The net spin moments per atom of crystals of three elements from calculation

Gathered in the table are 16 crystals of three elements, together with their net spin moments per atom as calculated with GPAW using PBE. Before these calculations, all structures were relaxed using PBEsol. Unlike the other entries, the mean atomic mass is taken from the formula rather than from the calculations.

<table>
<tr><th>crystal</th><th>structure</th><th>mean atomic mass (u)</th><th>net moment per atom (μB)</th></tr>
<tr><td>Fe3Co2Ni3</td><td>Pm</td><td>58</td><td>1.55</td></tr>
<tr><td>Fe3Co4Ni5</td><td>Pmm2</td><td>58</td><td>1.45</td></tr>
<tr><td>CrFeTe2</td><td>Pmma</td><td>91</td><td>1.26</td></tr>
<tr><td>Mn2InSb</td><td>P-6m2</td><td>87</td><td>1.12</td></tr>
<tr><td>Co2Ni2Rh</td><td>Immm</td><td>68</td><td>1.09</td></tr>
<tr><td>Al2CoPt</td><td>P3m1</td><td>77</td><td>0.31</td></tr>
<tr><td>NiAgIr2</td><td>P3m1</td><td>138</td><td>0.20</td></tr>
<tr><td>TaCoCu</td><td>Cmcm</td><td>101</td><td>0.20</td></tr>
<tr><td>Ni2RhRu</td><td>P3m1</td><td>80</td><td>0.14</td></tr>
<tr><td>Y6FeCu3</td><td>P-6</td><td>78</td><td>0.05</td></tr>
<tr><td>MnTeO</td><td>I-4m2</td><td>66</td><td>0.00</td></tr>
<tr><td>MnSnO3</td><td>R3c</td><td>44</td><td>0.00</td></tr>
<tr><td>MnFeSb</td><td>P4/nmm</td><td>78</td><td>0.00</td></tr>
<tr><td>CsMnF3</td><td>cubic perovskite</td><td>49</td><td>0.00</td></tr>
<tr><td>K2MnF4</td><td>I4/mmm</td><td>30</td><td>0.00</td></tr>
<tr><td>MgMn3Te4</td><td>P-4m2</td><td>87</td><td>0.00</td></tr>
</table>

For the 5 crystals that contain cobalt, the mean net spin moment per atom comes to 0.92 μB, and for the remaining crystals to 0.25 μB. The mean atomic masses do not follow the net spin moments per atom in any recognisable way across these crystals.